## On the work function and density of states near the Fermi level of films that contain silicon

The table below lists the work function and density of states near the Fermi level of 6 films that contain silicon, as calculated with rVV10 in VASP 6.6.1. Before these calculations, the structures had been relaxed using r2SCAN.

```
crystal         crystal structure    film  work function (eV)  DOS within 0.2 eV of the Fermi level (states/eV per atom)
NiPtSi2(100)               Pmn2_1   5.2 Å                 4.8                                                       0.45
TiSi(100)                    Cmmm   5.4 Å                 4.1                                                       0.98
ThOs2Si2(100)              I4/mmm   8.4 Å                 4.5                                                       0.71
TiSi2(001)                   Cmcm   7.1 Å                 4.6                                                       0.45
NbWSi2Ge2(100)               C2/m  16.3 Å                 4.4                                                       0.46
HfSi(100)                    Pnma  17.1 Å                 3.2                                                       0.52
```

The table showed a tendency for the density of states near the Fermi level to be lower in crystals where the work function was larger. Compared with HfSi(100), TiSi(100) had a larger work function, 4.1 eV against 3.2 eV, and yet a higher density of states near the Fermi level, 0.98 states/eV per atom against 0.52 states/eV per atom, contrary to the tendency.